## Volume per atom and density for a set of crystals of space group Cm that contain sulfur

Using UPET with PET-MAD-S 1.6, we calculated the volume per atom and density of 9 crystals of space group Cm that contain sulfur. Here are the numbers. The mean atomic mass needs no calculation of this kind, since the formula fixes it.

<table>
<tr><th>crystal</th><th>volume per atom (Å³)</th><th>mean atomic mass (u)</th><th>density (g/cm³)</th></tr>
<tr><td>Cd5Se2S3</td><td>26.671</td><td>82</td><td>5.08</td></tr>
<tr><td>Ge5Te4S</td><td>26.695</td><td>91</td><td>5.63</td></tr>
<tr><td>Mg3Zn2Cd3Se3S5</td><td>24.054</td><td>59</td><td>4.05</td></tr>
<tr><td>Ag2SbPS6</td><td>23.664</td><td>56</td><td>3.94</td></tr>
<tr><td>Zr2Hf2SeS7</td><td>23.869</td><td>70</td><td>4.89</td></tr>
<tr><td>Rb2Na2Se3S3</td><td>28.481</td><td>55</td><td>3.21</td></tr>
<tr><td>ZnCd4SeS4</td><td>24.730</td><td>72</td><td>4.85</td></tr>
<tr><td>Ge2TeS</td><td>24.882</td><td>76</td><td>5.09</td></tr>
<tr><td>Cd5Hg5Se8S2</td><td>28.587</td><td>113</td><td>6.57</td></tr>
</table>

On the whole, the mean atomic mass goes up with the density: where the density is higher, the mean atomic mass is mostly higher too. The trend does not hold for Zr2Hf2SeS7 and ZnCd4SeS4. The density is 4.89 g/cm³ for Zr2Hf2SeS7 and 4.85 g/cm³ for ZnCd4SeS4, while the mean atomic mass is 70 u for Zr2Hf2SeS7, which is lower than the 72 u of ZnCd4SeS4. Mean atomic mass over volume per atom gives the density directly. In units of u and Å³, a factor of 1.6605 turns this into g/cm³. The density is highest for Cd5Hg5Se8S2 (6.57 g/cm³) and lowest for Rb2Na2Se3S3 (3.21 g/cm³).

Not every crystal here is known to be makeable. Calculations like these cannot show that, and some exist only on paper.